For 9 point defects in crystals that contain nitrogen, the table gives the maximum shift of a host atom, maximum gap near the Fermi level, outward shift of the neighbours and defect formation energy as calculated with PBEsol in VASP 6.6.1.

```
crystal    crystal structure                                                                                defect  max. shift of a host atom (Å)  max. gap near the Fermi level (eV)  mean outward shift of neighbours (Å)  defect formation energy (eV)
InAlN2                  P3m1                                                   In-on-Al antisite, cell of 36 atoms                           0.22                                 0.9                                   0.2                          2.54
AlGaIn2N4                I-4                                     Al-on-In antisite (site 2 of 2), cell of 32 atoms                           0.20                                 1.1                                  -0.2                         -2.51
GaIn5N6                 P3m1                                             N vacancy (site 6 of 6), cell of 35 atoms                           0.15                                 0.2                                  -0.1                          1.81
GaAlN2                  P3m1  N vacancy (next to 4 Al), +1.6% biaxial strain in the (0001) plane, cell of 31 atoms                           0.09                                 2.2                                   0.0                          5.66
ScAl3N4                Pm-3m                                                   Al-on-Sc antisite, cell of 32 atoms                           0.08                                 2.4                                  -0.1                         -0.10
YScInN3                 P3m1                                                    Sc-on-Y antisite, cell of 24 atoms                           0.07                                 1.1                                  -0.1                         -0.24
AlGa2N3                I-4m2                                                   Ga-on-Al antisite, cell of 30 atoms                           0.05                                 2.3                                   0.0                          1.75
AlGa5N6                   Cm                                     Al-on-Ga antisite (site 3 of 5), cell of 24 atoms                           0.05                                 2.3                                   0.0                         -1.75
MgZnSi2N4               P2_1                                                   Mg-on-Zn antisite, cell of 32 atoms                           0.05                                 3.7                                   0.0                         -1.54
```

Of all crystals listed, the Mg-on-Zn antisite in MgZnSi2N4 shows the largest maximum gap near the Fermi level, at 3.7 eV, while the N vacancy in GaIn5N6 shows the smallest, at 0.2 eV. The maximum shift of a host atom mostly decreases as the maximum gap near the Fermi level increases: a larger maximum gap near the Fermi level usually comes with a smaller maximum shift of a host atom. The tendency does not hold for the N vacancy in GaAlN2 and the Sc-on-Y antisite in YScInN3. With a maximum gap near the Fermi level of 2.2 eV, the N vacancy in GaAlN2 exceeds the Sc-on-Y antisite in YScInN3 (1.1 eV) in this respect, but its maximum shift of a host atom of 0.09 Å is larger than that of the Sc-on-Y antisite in YScInN3, which is 0.07 Å. For the 4 crystals that contain indium, we find a mean maximum gap near the Fermi level of 0.8 eV. The remaining crystals average 2.6 eV.

We treat the defects as neutral and take the pure elements as the reservoirs for exchanged atoms.